### Table of shear modulus, volume per atom and elastic constant C44 for crystals that contain zinc

Below are shear modulus, volume per atom and elastic constant C44 of 11 crystals that contain zinc. All values were calculated in MACE with MACE-MPA-0.

| crystal | shear modulus (GPa) | volume per atom (Å³) | C44 (GPa) |
|---|---|---|---|
| Mg6ZnS7 (I-4m2) | 20.8 | 22.8 | 29 |
| MgZnCd4O6 (P3m1) | 23.5 | 15.4 | 19 |
| ZnSnAsP (P3m1) | 21.7 | 24.9 | 14 |
| Mg3Zn2O5 (R-3m) | 81.3 | 9.9 | 65 |
| CdZnS2 (R3m) | 21.4 | 23.1 | 18 |
| Zn2AlNi3 (P4/mmm) | 41.3 | 12.1 | 109 |
| MnZnO2 (I4_1/amd) | 58.0 | 11.0 | 80 |
| Mn2Zn3Ni (P4/mmm) | 52.5 | 13.1 | 106 |
| RbScZnN2 (P-4m2) | 20.8 | 19.5 | 6 |
| Zn2Fe3Ni5 (P4/mmm) | 69.9 | 11.8 | 109 |
| Zn6CdTe5Se2 (R3m) | 19.2 | 29.0 | 16 |

- Mean elastic constant C44: 108 GPa for the 3 crystals that contain nickel, 31 GPa for the rest.
- On the whole, the elastic constant C44 is lower where the volume per atom is larger.
- Compared with Mg3Zn2O5, Zn2AlNi3 has the larger volume per atom (12.1 Å³ against 9.9 Å³), yet its elastic constant C44 of 109 GPa is higher than the 65 GPa of Mg3Zn2O5.
- Likewise, CdZnS2 has a larger volume per atom than RbScZnN2 (23.1 Å³ against 19.5 Å³), and its elastic constant C44 (18 GPa) is nonetheless higher than that of RbScZnN2 (6 GPa).

The calculations leave open whether every crystal here can be made. Some exist only on paper.